We calculated the Young's modulus and elastic constant C33 of 14 crystals that contain niobium with PET-OMAD-S. The runs were done in UPET 0.3.1. The table shows the results. These calculations do not show whether all of these crystals can be made. Some exist only on paper.

| crystal | Young's modulus (GPa) | C33 (GPa) |
|---|---|---|
| NbMo2CN2 (P3m1) | 428.6 | 648.29 |
| Nb4CN4 (I4/m) | 356.8 | 637.02 |
| TaNbC2 (P-3m1) | 411.5 | 613.30 |
| Ta2NbN3 (P-6) | 420.2 | 602.67 |
| HfTiNb2C2N2 (P3m1) | 338.3 | 527.98 |
| Nb2VC3 (P-3m1) | 396.5 | 435.46 |
| Hf2NbCN2 (P3m1) | 403.1 | 429.33 |
| Zr4NbN5 (R-3m) | 340.4 | 372.32 |
| NbGe2 (P6_222) | 249.5 | 321.51 |
| NbVCO (R3m) | 200.8 | 320.25 |
| NbCu (P4/mmm) | 144.9 | 247.59 |
| Nb2BiPS4 (P-3m1) | 80.8 | 236.66 |
| NbSiGeC (P3m1) | 132.0 | 236.15 |
| TiNbAl10 (R-3) | 162.0 | 213.43 |

The Young's modulus and the elastic constant C33 tend to rise together. A higher Young's modulus mostly goes with a higher elastic constant C33. One exception is Ta2NbN3. It has a higher Young's modulus than Nb4CN4 (420.2 GPa against 356.8 GPa), but a lower elastic constant C33 (602.67 GPa against 637.02 GPa). The trend likewise fails for Hf2NbCN2 and HfTiNb2C2N2. With 403.1 GPa, Hf2NbCN2 has a higher Young's modulus than HfTiNb2C2N2 at 338.3 GPa. But Hf2NbCN2 has a lower elastic constant C33: 429.33 GPa against 527.98 GPa. The largest value of the Young's modulus is 428.6 GPa, for NbMo2CN2. The smallest is 80.8 GPa, for Nb2BiPS4. Split the table into the 6 crystals that contain nitrogen and the rest. The mean Young's modulus is 381.2 GPa for the first group and 222.2 GPa for the second.